### Point defects in crystals that contain silicon: computed defect formation energy and maximum shift of a host atom

The table lists 16 point defects in crystals that contain silicon. For each, it gives the defect formation energy and maximum shift of a host atom. The values were calculated with MACE-MPA-0 in MACE.

```
crystal	crystal structure	defect	defect formation energy (eV)	max. shift of a host atom (Å)
Mg4SiGeO8	Ima2	O vacancy (site 5 of 6), cell of 27 atoms	6.9	0.06
Hf2SiSnO8	Immm	O vacancy (next to 2 Hf and 1 Sn), cell of 35 atoms	4.7	0.50
V3Si	Pm-3n	Si vacancy, cell of 31 atoms	4.4	0.03
PtSi	Pnma	Pt interstitial, cell of 33 atoms	3.3	0.45
Si5Ge3	P3m1	Ge interstitial, cell of 33 atoms	2.9	1.05
Si2N2O	Cmc2_1	Cu interstitial, cell of 31 atoms	2.7	0.24
SiGe	Cm	Ge vacancy (site 1 of 5), cell of 29 atoms	2.1	0.37
SiGe5N8	Pm	Cu interstitial, cell of 29 atoms	2.0	0.37
CoNi3SiGe3	Pm	Si-on-Ni antisite (next to 2 Co, 4 Ge, 2 Ni and 2 Si), cell of 32 atoms	1.9	0.21
SiC	zinc blende	H interstitial, cell of 33 atoms	1.8	0.16
Hf2Ni2Si3	Cmcm	Ni interstitial, cell of 29 atoms	1.8	0.37
Mn3Si	Fm-3m	Si vacancy, cell of 31 atoms	1.8	0.11
SiGeSn	P3m1	Si vacancy (next to 3 Ge and 1 Sn), cell of 23 atoms	1.4	0.59
GeSiC2	P3m1	C vacancy (next to 4 Ge), cell of 31 atoms	1.3	0.10
La2FeCoSi2	P-4m2	Si-on-Fe antisite, cell of 24 atoms	0.5	0.14
HfSiC2	R3m	Si interstitial, cell of 29 atoms	-2.1	0.26
```

The maximum shift of a host atom ranged from 0.03 Å for the Si vacancy in V3Si to 1.05 Å for the Ge interstitial in Si5Ge3. We looked for a link between maximum shift of a host atom and defect formation energy. The table showed none that was clear.

All defects were neutral. Atoms were exchanged with the pure elements to get the energies.